**Formation energy and band gap for crystals that contain zinc**

Listed here are 7 crystals that contain zinc with their formation energy and band gap. All values were calculated with PBE in GPAW. For band gaps, PBE usually gives values smaller than those found in measurements.

| crystal | formation energy (eV/atom) | band gap (eV) |
|---|---|---|
| ZnPb2S3 (I4/mmm) | −0.482 | 0.3 |
| Zn3HgSe4 (P3m1) | −0.567 | 0.2 |
| MgZn3Ge4O12 (C2) | −1.661 | 2.4 |
| Zn3Cd2Se2S3 (Cm) | −0.713 | 1.2 |
| Zn5Te2SeS2 (C222) | −0.619 | 1.0 |
| Zn2Al3InO8 (Cm) | −2.212 | 2.1 |
| MgZn5Se6 (Cm) | −0.793 | 1.3 |

Of all entries, MgZn3Ge4O12 has the largest band gap (2.4 eV) and Zn3HgSe4 the smallest (0.2 eV). Where the band gap is larger, the formation energy is in most cases lower. One case against the tendency: ZnPb2S3, with a larger band gap than Zn3HgSe4 (0.3 eV against 0.2 eV), has a formation energy of −0.482 eV/atom, which is higher than the −0.567 eV/atom of Zn3HgSe4.